Table of mean nearest-neighbour distances, calculated with HSE06 in the unnamed plane-wave code, covering 13 crystals of four elements. The mean atomic mass is not a calculated result but follows from the formula.

| crystal | mean atomic mass (u) | mean nearest-neighbour distance (Å) |
|---|---|---|
| Y2ScAlO6 (C2/m) | 35 | 1.983 |
| Zn2Sn2SbP3 (C2) | 73 | 2.462 |
| Ca2Ti2SO5 (Fmm2) | 29 | 1.975 |
| Ti3TaCN3 (P-6m2) | 47 | 2.047 |
| Li6SiSn2F18 (P3) | 24 | 1.883 |
| SrZrAl2O6 (R32) | 33 | 1.954 |
| BaSrTi2O6 (R3m) | 42 | 2.038 |
| Zr2TiSnO8 (Pmma) | 40 | 2.026 |
| SiGe2Sn3N8 (Cm) | 46 | 1.953 |
| Li6Si2SnF18 (P3) | 21 | 1.813 |
| La2ScAlO6 (C2/m) | 45 | 2.024 |
| ScVB2O6 (R-3) | 21 | 1.515 |
| SnPb4TeSe4 (R3m) | 139 | 3.080 |

- Where the mean nearest-neighbour distance is larger, the mean atomic mass tends to be higher as well.
- Compare Y2ScAlO6 with SiGe2Sn3N8: Y2ScAlO6 has the larger mean nearest-neighbour distance (1.983 Å against 1.953 Å) but the lower mean atomic mass (35 u against 46 u).
- Range of mean nearest-neighbour distance: from 1.515 Å for ScVB2O6 up to 3.080 Å for SnPb4TeSe4.